# Computed minimum direct gap, electron affinity and ionisation energy for a set of films that contain niobium

We report the minimum direct gap, electron affinity and ionisation energy of 10 films that contain niobium. Every value results from a calculation with PBE in SIESTA 5.4.2.

| crystal | crystal structure | film | minimum direct gap (eV) | electron affinity (eV) | ionisation energy (eV) |
|---|---|---|---|---|---|
| Nb2S5(100) | C2 | 19.5 Å | 0.72 | 5.467 | 6.079 |
| NbVO5(100) | Pmn2_1 | 7.4 Å | 2.09 | 4.755 | 6.809 |
| NbSi2BiO8(100) | I-4m2 | 10.3 Å | 1.81 | 4.741 | 6.551 |
| Nb2O5(110) | C2/m | 11.0 Å | 2.27 | 4.310 | 6.479 |
| TaNbO5(010) | P2_1/m | 3.9 Å | 2.74 | 3.948 | 6.608 |
| Na2Nb2SeO5(10-11) | – | 9 Å, Se at the surface | 2.48 | 3.631 | 6.046 |
| Li2TaNbO6(11-20) | R-3 | 10.4 Å | 3.15 | 3.582 | 6.719 |
| NaNbO3(10-11) | – | 9 Å, O at the surface | 3.89 | 2.376 | 6.107 |
| Ba2LaNbO6(010) | C2/m | 12.3 Å | 2.90 | 1.804 | 4.704 |
| Y2ScNbO7(010) | Cm | 14.4 Å | 3.70 | 1.557 | 5.259 |

A larger electron affinity mostly goes with a smaller minimum direct gap in this set. NbVO5(100) and NbSi2BiO8(100) illustrate a departure: the electron affinity is 4.755 eV for NbVO5(100) and 4.741 eV for NbSi2BiO8(100), but the minimum direct gap of NbVO5(100) (2.09 eV) is larger than that of NbSi2BiO8(100) (1.81 eV).